Results for crystals that contain magnesium, formation energy and volume per atom

For 9 crystals that contain magnesium, I calculated formation energy and volume per atom with r2SCAN+D3(BJ) in the unnamed code, and the table collects them.

```
crystal                formation energy (eV/atom)  volume per atom (Å³)
MgHgBi (half-Heusler)                        0.03                  27.8
MgAl2H8 (P-3m1)                             -0.08                  12.1
LiMgBi (half-Heusler)                       -0.34                  22.3
MgAsSe3 (R-3)                               -0.62                  24.7
MgPSe3 (R-3)                                -0.74                  23.7
MgAs2O6 (C2/m)                              -1.62                  12.0
MgSb2O6 (P4_2/mnm)                          -2.00                  11.1
MgGaInO4 (R3m)                              -2.29                  11.5
Mg2SiSnO6 (R3)                              -2.66                   9.8
```

In general, a higher formation energy comes with a larger volume per atom in this table. Compare MgAl2H8 with MgAsSe3: MgAl2H8 has the higher formation energy, -0.08 eV/atom against -0.62 eV/atom, while its volume per atom of 12.1 Å³ is smaller than the 24.7 Å³ of MgAsSe3. MgHgBi has the largest volume per atom here (27.8 Å³), and Mg2SiSnO6 the smallest (9.8 Å³). Mean volume per atom: 11.1 Å³ for the 4 crystals that contain oxygen, 22.1 Å³ for all the others.